Calculated density of states near the Fermi level and formation energy of crystals of space group R-3m that contain carbon

The table lists the density of states near the Fermi level and formation energy of 9 crystals of space group R-3m that contain carbon, calculated with PBE in CP2K. The mean atomic mass column was determined from the composition alone and did not depend on the calculations.

```
crystal    mean atomic mass (u)  DOS within 0.2 eV of the Fermi level (states/eV per atom)  formation energy (eV/atom)
Ta2SiC                    100.5                                                       0.64                      −0.418
HfNbC2                     73.9                                                       0.32                      −0.873
Hf2Ti2C3N                  62.8                                                       0.15                      −1.226
Nb4WC5                     61.6                                                       0.40                      −0.446
Zr4HfC2N3                  60.9                                                       0.24                      −1.498
ZrNbC2                     52.0                                                       0.32                      −0.801
Zr4C3N                     51.9                                                       0.16                      −1.196
CrMoC2                     43.0                                                       0.47                       0.069
TiNbC2                     41.2                                                       0.32                      −0.775
```

Among these crystals, the density of states near the Fermi level reached its maximum of 0.64 states/eV per atom for Ta2SiC and its minimum of 0.15 states/eV per atom for Hf2Ti2C3N. The formation energy tended to be higher where the density of states near the Fermi level was higher, with some exceptions. Compared with CrMoC2, Ta2SiC had a higher density of states near the Fermi level (0.64 states/eV per atom against 0.47 states/eV per atom) but a lower formation energy (−0.418 eV/atom against 0.069 eV/atom), contrary to the trend. A mean density of states near the Fermi level of 0.18 states/eV per atom was found for the 3 crystals that contain nitrogen, against 0.41 states/eV per atom for the others.